For 6 point defects in crystals that contain oxygen, we calculated the gap between filled and empty levels and maximum atomic spin moment using MGGAC as implemented in VASP, and the results are collected here. The geometries used here come from earlier relaxations with HSE06.

```json
[
  {"crystal": "MgO", "crystal structure": "rock salt", "defect": "6.25% Nb", "gap between filled and empty levels (eV)": 1.634, "max. spin moment of an atom (μB)": 2.128},
  {"crystal": "In2Si2O7", "crystal structure": "C2/m", "defect": "B-doped, cell of 44 atoms", "gap between filled and empty levels (eV)": 1.313, "max. spin moment of an atom (μB)": 0.655},
  {"crystal": "Sr3V2O8", "crystal structure": "R-3m", "defect": "P-doped, cell of 52 atoms", "gap between filled and empty levels (eV)": 1.313, "max. spin moment of an atom (μB)": 0.360},
  {"crystal": "CaSiO3", "crystal structure": "cubic perovskite", "defect": "H-doped, cell of 40 atoms", "gap between filled and empty levels (eV)": 1.038, "max. spin moment of an atom (μB)": 0.195},
  {"crystal": "SiO2", "crystal structure": "I-42d", "defect": "25% Bi", "gap between filled and empty levels (eV)": 1.030, "max. spin moment of an atom (μB)": 0.283},
  {"crystal": "Li2O", "crystal structure": "Pnma", "defect": "Cd-doped, cell of 48 atoms", "gap between filled and empty levels (eV)": 0.449, "max. spin moment of an atom (μB)": 0.283}
]
```

At the two ends of the maximum atomic spin moment range sit MgO with 6.25% Nb, with 2.128 μB, and H-doped CaSiO3, with 0.195 μB. Crystals with a larger maximum atomic spin moment tend to have a larger gap between filled and empty levels as well. Compare Cd-doped Li2O and H-doped CaSiO3: the maximum atomic spin moment is larger for Cd-doped Li2O (0.283 μB against 0.195 μB), while the gap between filled and empty levels of Cd-doped Li2O is smaller (0.449 eV against 1.038 eV).